**Crystals that contain sulfur: formation energy and shear modulus**

This table holds formation energy and shear modulus of 9 crystals that contain sulfur. Each value is a PET-OMAD-S result from UPET.

```
crystal      structure  formation energy (eV/atom)  shear modulus (GPa)
Cu4Bi3SbS8          Pm                       -0.32                   24
Cd4HgS5          I-4m2                       -0.54                   16
In2Ag2Te3S          C2                       -0.25                   14
Mg6Te2SeS3        P31m                       -1.15                   12
Cd8Te6SeS         Pmm2                       -0.42                   14
GeSeS       I2_12_12_1                       -0.28                   13
Mg2Cd2Se3S          Cm                       -0.91                   14
Al3GaTe2S4          Cm                       -0.78                   20
AlInS3              Cm                       -0.79                   29
```

- -0.25 eV/atom for In2Ag2Te3S is the highest formation energy listed. The lowest is -1.15 eV/atom, for Mg6Te2SeS3.
- Sorting by formation energy does not bring out any clear order in shear modulus.
- Compare Al3GaTe2S4 (formation energy -0.78 eV/atom, shear modulus 20 GPa) with AlInS3 (formation energy -0.79 eV/atom, shear modulus 29 GPa). Close in the first, clearly apart in the second.